**Computed Poisson's ratio, Young's modulus and transverse speed of sound for crystals that contain aluminium**

So we have 11 crystals that contain aluminium. For each, the table shows the Poisson's ratio, Young's modulus and transverse speed of sound, calculated with PET-OMat-S. The code was UPET.

```
crystal      structure  Poisson's ratio  Young's modulus (GPa)  transverse speed of sound (km/s)
Al7Pt             R-3m             0.38                  60.00                             2.101
AlGa3InSb5          Pm             0.25                  61.79                             2.204
Eu2AlPd2          Fdd2             0.32                  62.15                             1.742
La2AlSi           Amm2             0.24                  80.55                             2.532
Al3Ga2As2N3         Cm             0.33                  82.80                             2.606
Nb3Al            Pm-3n             0.40                  83.03                             2.031
Al2CuAg          P-6m2             0.35                  92.78                             2.367
La2Al3Fe          R-3m             0.27                  98.03                             2.671
ZrAl3           I4/mmm             0.20                 182.20                             4.309
Sc5AlInN7           Cm             0.23                 312.96                             5.125
ZrHfAl4C5          R3m             0.21                 314.81                             4.855
```

For the Young's modulus, the two ends are ZrHfAl4C5 at 314.81 GPa and Al7Pt at 60.00 GPa. Put the transverse speed of sound next to the Young's modulus. Mostly, when one goes up, so does the other. Here's an exception. The transverse speed of sound of Al7Pt, 2.101 km/s, is higher than the 1.742 km/s of Eu2AlPd2. Even so, the Young's modulus of Al7Pt is lower: 60.00 GPa, where Eu2AlPd2 has 62.15 GPa. Same thing with AlGa3InSb5 and Nb3Al. Look at transverse speed of sound first. AlGa3InSb5 is at 2.204 km/s and Nb3Al is at 2.031 km/s, so AlGa3InSb5 has the higher transverse speed of sound. Now Young's modulus. AlGa3InSb5 is at 61.79 GPa and Nb3Al is at 83.03 GPa. So the Young's modulus of AlGa3InSb5 is lower.